### Values of substitution energy and gap between filled and empty levels for a set of nitrogen-doped crystals that contain oxygen

Each row of the table is one of 13 nitrogen-doped crystals that contain oxygen. The substitution energy and gap between filled and empty levels are given for each. The calculations used PBE and were run in the unnamed plane-wave code.

| crystal | crystal structure | defect | substitution energy (eV) | gap between filled and empty levels (eV) |
|---|---|---|---|---|
| Zn2GeSnO6 | R3 | N-doped, cell of 40 atoms | 4.4 | 0.791 |
| ScInSiGeO7 | P1 | N-doped, cell of 33 atoms | 4.8 | 1.189 |
| ScAlO3 | R32 | N-doped, cell of 40 atoms | 5.6 | 0.802 |
| InGaZnO4 | R3m | N-doped, cell of 28 atoms | 4.9 | 0.000 |
| Ag2O | Pn-3m | N-doped, cell of 24 atoms | 3.0 | 0.000 |
| Mg2TiGeO6 | R3 | N-doped, cell of 40 atoms | 5.2 | 1.041 |
| LuScAl2O6 | P-3m1 | N-doped, cell of 30 atoms | 5.8 | 0.000 |
| V2Cd2O7 | C2/m | N-doped, cell of 33 atoms | 4.8 | 0.201 |
| NaNbO3 | R3c | N-doped, cell of 30 atoms | 5.2 | 0.000 |
| Al2P3H3O9 | P6_3/m | N-doped, cell of 34 atoms | 5.2 | 0.943 |
| TaNbO5 | P2_1/m | N-doped, cell of 28 atoms | 4.7 | 0.992 |
| Mg2CdO3 | P-3m1 | N-doped, cell of 24 atoms | 5.1 | 0.000 |
| LuGaIn2O6 | R3 | N-doped, cell of 40 atoms | 4.8 | 0.752 |

Compare N-doped Zn2GeSnO6 and N-doped ScAlO3. Their gap between filled and empty levels is nearly the same: 0.791 eV and 0.802 eV. Their substitution energy is clearly not: 4.4 eV and 5.6 eV. In this table, knowing the gap between filled and empty levels of a crystal tells you little about its substitution energy. The two are not clearly linked. Look at the 3 crystals that contain germanium. On average their gap between filled and empty levels is 1.007 eV. For all the others it is 0.369 eV. Each defect is neutral. The energy counts atoms as taken from or given to the pure elements.